**Films that contain aluminium: band gap and ionisation energy**

This entry collects 8 films that contain aluminium. For each one, the band gap and ionisation energy were calculated with HSEsol, and the runs were done in VASP. The crystal structures were relaxed beforehand with PBE, a different method from the one used for the values here.

```
crystal          crystal structure    film  band gap (eV)  ionisation energy (eV)
ScAlGaN3(010)                 Imm2   4.4 Å          2.933                   5.074
AlGaSbAs(11-20)               P3m1   6.3 Å          1.000                   5.526
Al5As3P2(11-20)                R3m   8.0 Å          1.882                   6.000
Al2PN(11-20)                  P3m1   3.5 Å          3.524                   6.384
AlN(10-10)                wurtzite  10.8 Å          3.792                   6.547
AlP(110)               zinc blende   3.9 Å          3.036                   6.585
AlB2N3(100)                   Imm2   8.2 Å          3.733                   6.627
MgAlGaO4(11-20)                R3m   4.8 Å          4.297                   7.687
```

As a rough rule in this set, the larger the band gap, the higher the ionisation energy, with some pairs breaking the pattern. ScAlGaN3(010) runs against this trend. Its band gap is larger than that of AlGaSbAs(11-20) (2.933 eV against 1.000 eV), yet its ionisation energy is lower (5.074 eV against 5.526 eV). The highest ionisation energy in the table belongs to MgAlGaO4(11-20), at 7.687 eV. At the other end, ScAlGaN3(010) has the lowest ionisation energy, at 5.074 eV.